Density of states near the Fermi level and Poisson's ratio of crystals that contain zirconium from calculation

The table below lists the density of states near the Fermi level and Poisson's ratio of 9 crystals that contain zirconium. I calculated all values with PBE in VASP 6.6.1.

```
crystal    structure  DOS within 0.2 eV of the Fermi level (states/eV per atom)  Poisson's ratio
ZrAlB4          Pmmm                                                       0.16            0.243
ZrWC2          P-6m2                                                       0.17            0.280
ZrNbC2        P4/mmm                                                       0.32            0.206
Zr2HfN3       I4/mmm                                                       0.32            0.251
ZrAlCu2      Heusler                                                       0.33            0.338
ZrCdCu2      Heusler                                                       0.37            0.307
ZrNiRuSi2      I-4m2                                                       0.49            0.284
ZrFePdSi2      I-4m2                                                       0.55            0.282
ZrMoSi2         R-3m                                                       0.66            0.361
```

As a tendency, the Poisson's ratio and the density of states near the Fermi level rise together in this table. ZrAlCu2 and ZrFePdSi2 go against this: with 0.338 against 0.282, ZrAlCu2 has the higher Poisson's ratio, while its density of states near the Fermi level (0.33 states/eV per atom) is lower than that of ZrFePdSi2 (0.55 states/eV per atom). The Poisson's ratio of ZrWC2 (0.280) is close to that of ZrFePdSi2 (0.282). Their densities of states near the Fermi level, however, differ clearly, at 0.17 states/eV per atom and 0.55 states/eV per atom.